# Crystals of space group P4/mmm: calculated formation energy and mean nearest-neighbour distance

The table below lists the formation energy and mean nearest-neighbour distance of 18 crystals of space group P4/mmm, as calculated with r2SCAN in VASP.

<table>
<tr><th>crystal</th><th>formation energy (eV/atom)</th><th>mean nearest-neighbour distance (Å)</th></tr>
<tr><td>Ba4Ti5PbO15</td><td>−3.2717</td><td>2.15</td></tr>
<tr><td>Sr2SiGeO6</td><td>−2.7500</td><td>1.99</td></tr>
<tr><td>CsNaNb2O6</td><td>−2.6263</td><td>2.18</td></tr>
<tr><td>TaBrO2</td><td>−2.3469</td><td>2.11</td></tr>
<tr><td>CsLaP2O7</td><td>−2.3031</td><td>1.90</td></tr>
<tr><td>TaHO2</td><td>−1.9803</td><td>1.91</td></tr>
<tr><td>TiPbSeO2</td><td>−1.7971</td><td>2.28</td></tr>
<tr><td>Ba4BiSb</td><td>−1.0395</td><td>3.60</td></tr>
<tr><td>Al6CoPtRh4</td><td>−1.0340</td><td>2.56</td></tr>
<tr><td>KWN2F</td><td>−0.9762</td><td>2.16</td></tr>
<tr><td>Al2CuRh</td><td>−0.6998</td><td>2.57</td></tr>
<tr><td>CdPbSe2</td><td>−0.6028</td><td>2.97</td></tr>
<tr><td>CdSnS2</td><td>−0.5388</td><td>2.81</td></tr>
<tr><td>CaTl2Sn</td><td>−0.3120</td><td>3.36</td></tr>
<tr><td>TiIrRu2</td><td>−0.1505</td><td>2.71</td></tr>
<tr><td>AlInAu6</td><td>−0.1462</td><td>2.87</td></tr>
<tr><td>Al3Cu</td><td>−0.1005</td><td>2.64</td></tr>
<tr><td>Cd7Si</td><td>0.1709</td><td>3.09</td></tr>
</table>

At 0.1709 eV/atom, the formation energy of Cd7Si is the highest in this set. That of Ba4Ti5PbO15, at −3.2717 eV/atom, is the lowest. As a rule, though not without exceptions, the crystals with the higher formation energy are also those with the larger mean nearest-neighbour distance. One exception is Al3Cu, compared with Ba4BiSb. Although the formation energy of Al3Cu is higher (−0.1005 eV/atom against −1.0395 eV/atom), its mean nearest-neighbour distance (2.64 Å) is smaller than that of Ba4BiSb (3.60 Å). Another case of this kind is found in CsLaP2O7 and Ba4Ti5PbO15. The formation energy of CsLaP2O7, −2.3031 eV/atom, is higher than that of Ba4Ti5PbO15, −3.2717 eV/atom. Nevertheless, the mean nearest-neighbour distance of CsLaP2O7 (1.90 Å) is smaller than that of Ba4Ti5PbO15 (2.15 Å). A close match in formation energy does not imply a close match in mean nearest-neighbour distance. The formation energy of Ba4BiSb is −1.0395 eV/atom and that of Al6CoPtRh4 is −1.0340 eV/atom, while the corresponding mean nearest-neighbour distances are 3.60 Å and 2.56 Å. For the 7 crystals in the table that contain oxygen, the mean formation energy amounts to −2.4393 eV/atom. The remaining crystals average −0.4936 eV/atom.